Data set: Young's modulus, Poisson's ratio and mean nearest-neighbour distance of crystals of space group Cmmm that contain indium

For each of 7 crystals of space group Cmmm that contain indium, the file records the Young's modulus, Poisson's ratio and mean nearest-neighbour distance as calculated with PBEsol using VASP 6.6.1.

```
crystal	Young's modulus (GPa)	Poisson's ratio	mean nearest-neighbour distance (Å)
In3Pb	18.4	0.43	3.269
Al3In	47.1	0.38	2.972
In3Ni2Au	118.6	0.32	2.648
In3Ni2Ag	112.6	0.32	2.644
In3Ni2Cu	123.2	0.31	2.603
Y3InN4	260.8	0.24	2.382
Sc2AlInN4	351.9	0.22	2.165
```

The largest mean nearest-neighbour distance in the table belongs to In3Pb (3.269 Å), and the smallest to Sc2AlInN4 (2.165 Å). There is a broad tendency for a larger mean nearest-neighbour distance to go with a higher Poisson's ratio.